### A comparison of band gap, volume per atom, density and maximum zone-centre phonon frequency without LO shift in crystals that contain silicon

For each of 6 crystals that contain silicon, the band gap, volume per atom, density and maximum zone-centre phonon frequency without LO shift given in the table were obtained from RPBE calculations carried out with GPAW 26.7.0.

| crystal | band gap (eV) | volume per atom (Å³) | density (g/cm³) | max. phonon at Γ, no LO shift (cm⁻¹) |
|---|---|---|---|---|
| SiC (wurtzite) | 2.375 | 10.727 | 3.10 | 802.6 |
| SiC (zinc blende) | 1.394 | 10.711 | 3.11 | 766.5 |
| SiGe (zinc blende) | 0.716 | 22.577 | 3.70 | 395.0 |
| NiSi2 (fluorite) | 0.000 | 13.757 | 4.62 | 307.2 |
| SiGeSn2 (P-4m2) | 0.000 | 29.695 | 4.73 | 311.8 |
| HfPtSi (half-Heusler) | 1.202 | 19.296 | 11.52 | 247.7 |

Of all entries, SiGeSn2 has the largest volume per atom and SiC (zinc blende) the smallest volume per atom, at 29.695 Å³ and 10.711 Å³ respectively. In the majority of cases, the crystals of larger volume per atom are those of smaller band gap. SiGe and NiSi2 go against this tendency. SiGe has the larger volume per atom of the two (22.577 Å³ against 13.757 Å³). Yet its band gap is larger: 0.716 eV against 0.000 eV. A comparison of SiC (wurtzite) and SiC (zinc blende) shows that a nearly equal volume per atom (10.727 Å³, 10.711 Å³) can go with a clearly different band gap (2.375 eV, 1.394 eV).